The table below covers 17 crystals of space group P4/mmm. Its columns give the density and volume per atom. None of these values was measured. They come from PBE calculations in the unnamed plane-wave code. The mean atomic mass is not a calculated result. It follows from the formula.

```
crystal   density (g/cm³)  volume per atom (Å³)  mean atomic mass (u)
MgTiF4                3.8                  10.8                    25
LiPd2N3               6.2                  11.7                    44
Al3FeCo2              6.0                  11.7                    42
LuScN2                8.2                  12.5                    62
MgCd5O6               7.2                  13.0                    57
WC                   12.4                  13.1                    98
LiAlF4                2.3                  13.3                    18
NiO                   4.6                  13.5                    37
Ta2Si4B               7.3                  15.8                    69
GaSi                  4.6                  17.8                    49
NaTaSe2               7.6                  19.8                    90
MgHf2O                8.1                  20.3                    99
Zr2CuSi2              4.9                  20.3                    60
LaH                   5.4                  21.5                    70
Sn2PbO2               7.1                  22.4                    95
MgZn3Te4              6.1                  24.8                    91
AgPtBr5               5.8                  28.9                   100
```

Of all crystals here, AgPtBr5 has the largest volume per atom: 28.9 Å³. MgTiF4 has the smallest volume per atom: 10.8 Å³. In most cases a higher mean atomic mass goes with a larger volume per atom. The tendency does not always hold. For WC the mean atomic mass is 98 u, for Zr2CuSi2 it is 60 u. The volume per atom of WC is 13.1 Å³, which is smaller than the 20.3 Å³ of Zr2CuSi2. Here is a pair with almost the same mean atomic mass: MgHf2O at 99 u, AgPtBr5 at 100 u. The volume per atom tells them apart. It is 20.3 Å³ for MgHf2O and 28.9 Å³ for AgPtBr5.

With PBE, volumes usually come out slightly above measured values, and densities slightly below.